**Results table: maximum zone-centre phonon frequency without LO shift and minimum optical phonon frequency of crystals of space group R-3m**

Below are 9 crystals of space group R-3m with their maximum zone-centre phonon frequency without LO shift and minimum optical phonon frequency, as calculated using MACE with MACE-MPA-0. Unlike the other columns, the mean atomic mass is taken from the formula rather than calculated.

```
crystal     max. phonon at Γ, no LO shift (cm⁻¹)  min. optical phonon at Γ (cm⁻¹)  mean atomic mass (u)
Ca3Li3CdPb                                263.89                           −81.49                    58
Co4NiSi10                                 359.72                            69.14                    38
Zr2HfSiO8                                 835.16                          −298.03                    43
Ti5SnN8                                   714.33                          −103.21                    34
FePd4                                     254.12                            56.76                    96
Ga6O                                      506.20                            63.56                    62
Fe3Bi3S8                                  265.93                            32.00                    75
Au3Pt2                                    140.57                            29.51                   196
RhAgO2                                    522.17                            86.10                    61
```

Maximum zone-centre phonon frequency without LO shift ranges from 140.57 cm⁻¹ for Au3Pt2 up to 835.16 cm⁻¹ for Zr2HfSiO8. Where mean atomic mass is higher, maximum zone-centre phonon frequency without LO shift is usually lower. One exception: Ga6O has the higher mean atomic mass (62 u against 58 u for Ca3Li3CdPb), yet its maximum zone-centre phonon frequency without LO shift (506.20 cm⁻¹) is higher than that of Ca3Li3CdPb (263.89 cm⁻¹). Splitting the table, the 3 crystals that contain oxygen average 621.18 cm⁻¹ in maximum zone-centre phonon frequency without LO shift, while the remaining ones average 333.09 cm⁻¹. In the table below, a negative phonon frequency stands for an imaginary one, and its presence indicates that the structure is unstable as given.